Crystals that contain titanium compared by mean nearest-neighbour distance, density and formation energy

The mean nearest-neighbour distance, density and formation energy of 8 crystals that contain titanium were calculated with MACE at the MACE-MPA-0 level and are collected in the table.

```
crystal	structure	mean nearest-neighbour distance (Å)	density (g/cm³)	formation energy (eV/atom)
SrCaTiSnO6	I-4	2.094	5.158	-2.82
Ti3CN2	P2_1/m	2.112	5.235	-1.51
CaZrTiPbO6	F-43m	2.158	5.995	-2.86
TiMo3C3N	P3m1	2.172	7.697	-0.18
HfTiSe4	I-4m2	2.574	5.899	-1.04
Ti7Al4Cu3	P4mm	2.756	4.870	-0.27
Ti3Al5	Pmmm	2.760	3.624	-0.41
Ti7Nb	Im-3m	2.812	5.191	0.08
```

The largest mean nearest-neighbour distance belongs to Ti7Nb (2.812 Å), the smallest mean nearest-neighbour distance to SrCaTiSnO6 (2.094 Å). In most cases a crystal with a larger mean nearest-neighbour distance also has a higher formation energy. Compare Ti3Al5 and TiMo3C3N: 2.760 Å against 2.172 Å for the mean nearest-neighbour distance, but -0.41 eV/atom against -0.18 eV/atom for the formation energy, so the formation energy of Ti3Al5 is lower despite its larger mean nearest-neighbour distance. CaZrTiPbO6 and TiMo3C3N have nearly the same mean nearest-neighbour distance (2.158 Å and 2.172 Å) but clearly different formation energies (-2.86 eV/atom and -0.18 eV/atom).